## A table of point defects in crystals that contain aluminium with their maximum atomic spin moment and maximum gap near the Fermi level

The table lists 9 point defects in crystals that contain aluminium with their maximum atomic spin moment and maximum gap near the Fermi level, calculated with HSEsol in VASP 6.6.1. The structures used here had first been relaxed with PBEsol.

| crystal | crystal structure | defect | max. spin moment of an atom (μB) | max. gap near the Fermi level (eV) |
|---|---|---|---|---|
| Al2B3N5 | Cm | Al vacancy (site 2 of 2), cell of 29 atoms | 0.49 | 1.90 |
| AlGaCu2O4 | P-3m1 | Al vacancy, cell of 31 atoms | 0.26 | 1.29 |
| Al6Te2Se3S | – | Sb-doped, sheet, cell of 36 atoms | 0.29 | 1.28 |
| Al2AsP | P3m1 | H interstitial, cell of 37 atoms | 0.05 | 2.15 |
| InAlSb2 | R3m | Sb vacancy (next to 1 Al and 3 In), cell of 27 atoms | 0.07 | 0.63 |
| AlGaTe2 | – | Ga-on-Te antisite (next to 3 Ga), sheet, cell of 36 atoms | 0.15 | 0.93 |
| AlB2N3 | I-4m2 | Cd-doped, cell of 30 atoms | 0.13 | 3.57 |
| LiAlS2 | P3m1 | Al vacancy, cell of 35 atoms | 0.35 | 1.57 |
| AlInP2 | P3m1 | 11.1% Pb | 0.12 | 0.74 |

The maximum atomic spin moment ranges from 0.05 μB for the H interstitial in Al2AsP to 0.49 μB for the Al vacancy in Al2B3N5. The maximum atomic spin moment and the maximum gap near the Fermi level vary here without a clear connection.